# Calculated defect formation energy, outward shift of the neighbours and maximum shift of a host atom of silicon vacancies in crystals that contain germanium

For 12 silicon vacancies in crystals that contain germanium, the defect formation energy, outward shift of the neighbours and maximum shift of a host atom were calculated with r2SCAN in VASP 6.6.1. The results follow.

```
crystal	crystal structure	defect	defect formation energy (eV)	mean outward shift of neighbours (Å)	max. shift of a host atom (Å)
Si6Ge5C	Cm	Si vacancy (site 3 of 4), cell of 35 atoms	2.16	-0.293	0.353
W4Si7Ge	Amm2	Si vacancy (site 4 of 5), cell of 23 atoms	2.65	-0.030	0.132
Si11Ge	Pmm2	Si vacancy (site 5 of 7), cell of 23 atoms	3.61	-0.112	0.319
Si5Ge7	R3	Si vacancy (site 3 of 5), cell of 23 atoms	3.19	-0.247	0.281
PdPt3Si3Ge	Pm	Si vacancy (next to 2 Pd, 4 Pt and 2 Si), cell of 31 atoms	0.89	0.019	0.138
W2MoSi5Ge	Cm	Si vacancy (next to 3 Ge, 1 Mo, 2 Si and 4 W), cell of 26 atoms	2.32	-0.012	0.184
Si3GeO8	Cmmm	Si vacancy (site 1 of 2), cell of 23 atoms	14.99	0.123	0.166
Si3Ge	P3m1	Si vacancy (next to 3 Ge and 1 Si), cell of 35 atoms	2.88	-0.126	0.171
Si7Ge	Pm	Si vacancy (site 3 of 7), cell of 31 atoms	3.71	-0.144	0.367
Ge2SiN4	I-42d	Si vacancy, cell of 27 atoms	10.49	0.089	0.134
Si4Ge3Sn	P3m1	Si vacancy (next to 1 Ge and 3 Si), cell of 31 atoms	0.95	-0.567	2.233
Cd2SiGeAs4	I-4	Si vacancy, cell of 31 atoms	3.08	-0.554	0.632
```

The maximum shift of a host atom ranges from 0.132 Å for the Si vacancy in W4Si7Ge to 2.233 Å for the Si vacancy in Si4Ge3Sn. Where the maximum shift of a host atom is larger, the outward shift of the neighbours is mostly smaller. An exception is the Si vacancy in Si3GeO8. With a larger maximum shift of a host atom than the Si vacancy in W4Si7Ge (0.166 Å and 0.132 Å), it has the larger outward shift of the neighbours (0.123 Å and -0.030 Å).